Elastic constant C13 and birefringence of crystals that contain silver

For 8 crystals that contain silver, we calculate the elastic constant C13 and birefringence with PBEsol, running the calculations in VASP, and collect the results in the table below.

```
crystal,structure,C13 (GPa),"birefringence, extraordinary less ordinary index"
Al2CuAgO4,P-6m2,83,-0.2450
AlAgO2,R-3m,74,-0.1723
AlAgO2,P6_3/mmc,74,-0.1722
LuAgS2,R-3m,60,-0.1722
Rb2AgI3,P-3m1,15,-0.1079
NaAgBr2,R-3m,26,-0.0916
NaAgBr2,P4/mmm,23,0.0046
LiAgCl2,R-3m,18,0.2044
```

Between Rb2AgI3, at 15 GPa, and Al2CuAgO4, at 83 GPa, lie the elastic constants C13 of all the other crystals. Where the elastic constant C13 is higher, the birefringence tends to be lower.

The trend does not hold for NaAgBr2 (P4/mmm) and Rb2AgI3. The elastic constant C13 of NaAgBr2 (P4/mmm) (23 GPa) exceeds that of Rb2AgI3 (15 GPa), while the birefringence of NaAgBr2 (P4/mmm) (0.0046) is higher than the -0.1079 of Rb2AgI3. Among the crystals, 3 contain oxygen. Their mean elastic constant C13 is 77 GPa, against 28 GPa for all the others.